We calculated volume per atom and lattice parameter c for 13 crystals of space group Pnnm. The method was WC and the program was SIESTA 5.4.2. The results are collected in the table below.

<table>
<tr><th>crystal</th><th>volume per atom (Å³)</th><th>c (Å)</th></tr>
<tr><td>Ti2CN</td><td>9.759</td><td>2.974</td></tr>
<tr><td>RuAs2</td><td>16.966</td><td>2.987</td></tr>
<tr><td>FeB4</td><td>7.148</td><td>3.008</td></tr>
<tr><td>RuB4</td><td>8.197</td><td>3.127</td></tr>
<tr><td>Hf2CN</td><td>11.922</td><td>3.176</td></tr>
<tr><td>MoSb2</td><td>23.489</td><td>3.212</td></tr>
<tr><td>FeSe2</td><td>16.360</td><td>3.546</td></tr>
<tr><td>FeTe2</td><td>21.097</td><td>3.859</td></tr>
<tr><td>CoCuSn2</td><td>17.323</td><td>3.936</td></tr>
<tr><td>NiCuSn2</td><td>17.471</td><td>4.011</td></tr>
<tr><td>CuPdSn2</td><td>19.345</td><td>4.138</td></tr>
<tr><td>CuAuSn2</td><td>20.734</td><td>4.334</td></tr>
<tr><td>InTe</td><td>29.479</td><td>4.403</td></tr>
</table>

The volume per atom is largest for InTe (29.479 Å³) and smallest for FeB4 (7.148 Å³). On the whole, a larger lattice parameter c goes with a larger volume per atom in this table. A few crystals may not follow this. NiCuSn2 and MoSb2 go against this tendency. NiCuSn2 has the larger lattice parameter c of the two (4.011 Å and 3.212 Å), but its volume per atom of 17.471 Å³ is smaller than that of MoSb2, which is 23.489 Å³. The lattice parameter c alone does not fix the volume per atom. RuAs2 and FeB4 have a similar lattice parameter c, 2.987 Å and 3.008 Å, and still a clearly different volume per atom, 16.966 Å³ and 7.148 Å³.